# Calculated band gap and effective electron mass for crystals that contain sulfur

For 8 crystals that contain sulfur the table gives band gap and effective electron mass. The numbers were calculated with AM05, run in SIESTA. We used structures already relaxed with r2SCAN and did not relax them again. No calculation is needed for the mean atomic mass, since the formula fixes it.

```
crystal            mean atomic mass (u)  band gap (eV)  electron mass (mₑ)
ZnCd5Se3S3 (P3m1)                    80          0.840               0.101
Ta2S5 (C2/c)                         75          0.343               0.227
Zn2Cd3Se2S3 (R3m)                    72          0.893               0.111
Cd5SeS4 (Cm)                         77          1.060               0.113
Ca3SeS2 (P-3m1)                      44          2.144               0.392
LaScB2S6 (R-3)                       40          1.831               1.016
Ba3SeS2 (P-3m1)                      93          2.280               0.397
Sn2TeS3 (C2)                         77          1.542               0.398
```

As the effective electron mass goes up, the band gap mostly goes up with it. Ta2S5 breaks this: its effective electron mass is larger than that of Zn2Cd3Se2S3, 0.227 mₑ against 0.111 mₑ, yet its band gap is smaller, 0.343 eV against 0.893 eV. The 3 crystals that contain cadmium have a mean effective electron mass of 0.108 mₑ. For the others it is 0.486 mₑ. LaScB2S6 has the largest effective electron mass in the table, 1.016 mₑ, while ZnCd5Se3S3 has the smallest, 0.101 mₑ.

Calculated with AM05, band gaps are usually smaller than what is measured.